### Calculated values of band gaps for crystals that contain strontium

For 8 crystals that contain strontium I calculated the band gaps with r2SCAN, running the calculations in VASP. The results are in the table that follows. For the structures themselves I relied on a prior relaxation with PBEsol. The mean atomic mass is given by the formula and does not depend on the calculations.

```
crystal        structure  mean atomic mass (u)  band gap (eV)
SrCaScVO6            I-4                    32            1.9
SrZrO3            I4/mcm                    45            4.3
SrZrO3              Imma                    45            4.2
Sr4HfTiNb2O12     I4/mmm                    48            0.0
BaSrNiSbO6         F-43m                    50            0.0
Sr3Fe2Br2O5       I4/mmm                    51            0.0
SrHfO2               R3m                    75            0.6
SrIn3           P6_3/mmc                   108            0.0
```

As a tendency, the mean atomic mass falls as the band gap rises in this table. Compare SrHfO2 with Sr4HfTiNb2O12. Although SrHfO2 has the larger band gap, 0.6 eV against 0.0 eV, its mean atomic mass of 75 u is higher than that of Sr4HfTiNb2O12, 48 u. Keep in mind that some of these crystals exist only on paper, and that these calculations do not show whether all of them can be made.